Calculated values of the density of states near the Fermi level and work function are reported here for 14 films with (100) faces. All calculations were carried out in SIESTA 5.4.2 at the LDA level. Relaxation of the crystal structures was carried out earlier with PBE.

| crystal | crystal structure | film | DOS within 0.2 eV of the Fermi level (states/eV per atom) | work function (eV) |
|---|---|---|---|---|
| VO2(100) | rutile | 4.6 Å | 0.44 | 5.7 |
| Ni2Au(100) | C2/m | 13.1 Å | 1.64 | 5.3 |
| IrSi(100) | Pnma | 5.6 Å | 0.83 | 5.3 |
| CoIrRu2(100) | I4/mmm | 3.7 Å | 1.99 | 5.1 |
| TiVO4(100) | I-4m2 | 5.7 Å | 0.37 | 5.0 |
| NiIrSi2(100) | Pmn2_1 | 5.2 Å | 0.44 | 4.8 |
| CrGeTe2(100) | Pnnm | 10.2 Å | 0.32 | 4.6 |
| Mn2GaSi(100) | Pmn2_1 | 3.8 Å | 0.86 | 4.6 |
| WMoSi4(100) | – | 8 Å, Si at the surface | 0.56 | 4.5 |
| Ga2InAg3(100) | – | 7 Å, Ga at the surface | 0.38 | 4.5 |
| Mo2AsP(100) | Pmn2_1 | 6.6 Å | 0.79 | 4.5 |
| AlNiCu(100) | Imm2 | 4.1 Å | 0.87 | 4.2 |
| MnFe2Co3(100) | – | 8 Å, Mn at the surface | 0.98 | 3.9 |
| Ti2N(100) | rutile | 5.0 Å | 1.52 | 2.8 |

The values show no evident connection between the work function and the density of states near the Fermi level. The lowest density of states near the Fermi level was calculated for CrGeTe2(100) and the highest for CoIrRu2(100), with values of 0.32 states/eV per atom and 1.99 states/eV per atom respectively. The work function of CoIrRu2(100), 5.1 eV, is close to that of TiVO4(100), 5.0 eV. The density of states near the Fermi level, however, is 1.99 states/eV per atom for CoIrRu2(100) and 0.37 states/eV per atom for TiVO4(100).